### Results for crystals of four elements: volumes per atom

The following values are calculated, not measured: volumes per atom for 6 crystals of four elements, obtained with rev-vdW-DF2 in Quantum ESPRESSO. For clarity, the mean atomic mass is derived from the formula and is not a calculated result.

<table>
<tr><th>crystal</th><th>structure</th><th>mean atomic mass (u)</th><th>volume per atom (Å³)</th></tr>
<tr><td>InGeSb3Te7</td><td>P3m1</td><td>120</td><td>31.307</td></tr>
<tr><td>GaGe3BiTe6</td><td>R3m</td><td>115</td><td>28.747</td></tr>
<tr><td>Ge2SbAsTe5</td><td>P3m1</td><td>109</td><td>28.851</td></tr>
<tr><td>Nb2Te2SeS</td><td>P3m1</td><td>92</td><td>24.011</td></tr>
<tr><td>TiReMo2Se8</td><td>P-6m2</td><td>88</td><td>20.885</td></tr>
<tr><td>AlGaAu6H12</td><td>R-3m</td><td>65</td><td>14.094</td></tr>
</table>

Of the crystals listed, InGeSb3Te7 has the largest volume per atom, at 31.307 Å³, while AlGaAu6H12 has the smallest, at 14.094 Å³. There is a general tendency for the volume per atom to be larger in crystals whose mean atomic mass is higher, with some departures.

This does not hold for GaGe3BiTe6 and Ge2SbAsTe5. Although the mean atomic mass of GaGe3BiTe6 is higher (115 u compared with 109 u), its volume per atom is smaller (28.747 Å³ compared with 28.851 Å³). Averaged over the 3 crystals that contain germanium, the volume per atom is 29.635 Å³. For the rest of the table the mean is 19.663 Å³.